# Densities of states near the Fermi level of selected crystals of two elements

Using SCAN+rVV10 within VASP, we calculated the densities of states near the Fermi level of 7 crystals of two elements. The results are collected in the table. The crystal structures entering these calculations had been optimized with r2SCAN. The mean atomic mass is not a computed quantity but follows directly from the chemical formula.

```
crystal	structure	DOS within 0.2 eV of the Fermi level (states/eV per atom)	mean atomic mass (u)
AlB2	P6/mmm	0.1	16.20
Ni3Si	Cu3Au type	0.5	51.04
ZrTi5	P-62m	1.0	55.09
WP2	C2/m	0.3	81.93
Pd2Mo	Immm	0.6	102.93
TaPd2	Immm	0.6	131.26
Pt5Rh	P4/mmm	1.7	179.72
```

Among the crystals considered, Pt5Rh has the highest density of states near the Fermi level (1.7 states/eV per atom), while AlB2 has the lowest (0.1 states/eV per atom). In general, the mean atomic mass is higher where the density of states near the Fermi level is higher, although the relation is not strict. This tendency is not without exceptions. Although ZrTi5 has the higher density of states near the Fermi level (1.0 states/eV per atom against 0.6 states/eV per atom for Pd2Mo), its mean atomic mass of 55.09 u is lower than that of Pd2Mo, 102.93 u.